This table gives net spin moment per atom, band gap and surface energy for 7 films that contain oxygen, all values calculated with PBEsol in VASP.

```
crystal         crystal structure    film  net moment per atom (μB)  band gap (eV)  surface energy (J/m²)
VMnO4(100)                   Cmmm  12.6 Å                       0.6          0.000                  0.783
TiCrO4(100)                  Cmmm   6.4 Å                       0.3          0.000                  0.589
VO2(100)                 P4_2/mnm  11.3 Å                       0.3          0.000                  0.703
CaRuO3(100)                  Pnma  11.1 Å                       0.3          0.000                  1.394
CoAs2O6(11-20)              P-31m   7.2 Å                       0.3          0.188                  1.194
YCrO3(100)                   Pnma  11.0 Å                       0.6          0.418                  1.589
ErTaO4(100)                 I-4m2   4.0 Å                       0.5          0.599                  0.564
```

No consistent connection between surface energy and net spin moment per atom appears in the table.